**Table of formation energy, elastic constant C33, transverse speed of sound and longitudinal speed of sound: crystals of space group R3m**

Using SIESTA at the LDA level, I obtained the formation energy, elastic constant C33, transverse speed of sound and longitudinal speed of sound of 7 crystals of space group R3m, as listed below.

```
crystal,formation energy (eV/atom),C33 (GPa),transverse speed of sound (km/s),longitudinal speed of sound (km/s)
NiPtTe2,-0.11,75,1.57,3.3
MgHgS2,-0.95,89,1.71,4.1
InCdAsTe,-0.21,97,1.84,3.7
VGe2Sb,0.20,135,2.07,4.0
GaInAs2,-0.25,130,2.46,4.4
Al2AsP,-0.54,156,3.76,6.7
KNbO3,-3.01,299,3.78,7.5
```

The formation energy and the longitudinal speed of sound tend to move in opposite directions: where the formation energy is higher, the longitudinal speed of sound is mostly lower. One counterexample is VGe2Sb compared with NiPtTe2. Its formation energy is higher (0.20 eV/atom versus -0.11 eV/atom), while its longitudinal speed of sound is higher (4.0 km/s versus 3.3 km/s). The formation energy ranges from -3.01 eV/atom for KNbO3 up to 0.20 eV/atom for VGe2Sb.